Below, the entropy at 298 K, volume per atom and linear thermal expansion coefficient at 300 K are listed for 8 crystals of two elements. These values were obtained from calculations with PBEsol in VASP.

```
crystal	entropy at 298 K (J/(K·mol of atoms))	volume per atom (Å³)	linear thermal expansion at 300 K (×10⁻⁶/K)
Cr3Ge (Pm-3n)	23.2	11.600	7.20
Ir2P (antifluorite)	30.1	14.171	7.05
NbGa3 (I4/mmm)	32.3	15.427	11.12
WMo (CsCl type)	30.6	15.522	4.69
Nb3W (Fm-3m)	33.1	16.889	6.37
HfTi3 (Cu3Au type)	38.4	17.814	8.42
Zr3Hg (Pm-3n)	38.3	21.063	9.07
Ge3Sn (P-4m2)	35.9	25.647	6.31
```

The largest volume per atom in the table is found for Ge3Sn (25.647 Å³), and the smallest for Cr3Ge (11.600 Å³). Where the volume per atom is larger, the entropy at 298 K is mostly higher too. This does not hold for Ge3Sn and HfTi3. The volume per atom of Ge3Sn is larger (25.647 Å³ against 17.814 Å³), but its entropy at 298 K is lower, at 35.9 J/(K·mol of atoms) against 38.4 J/(K·mol of atoms).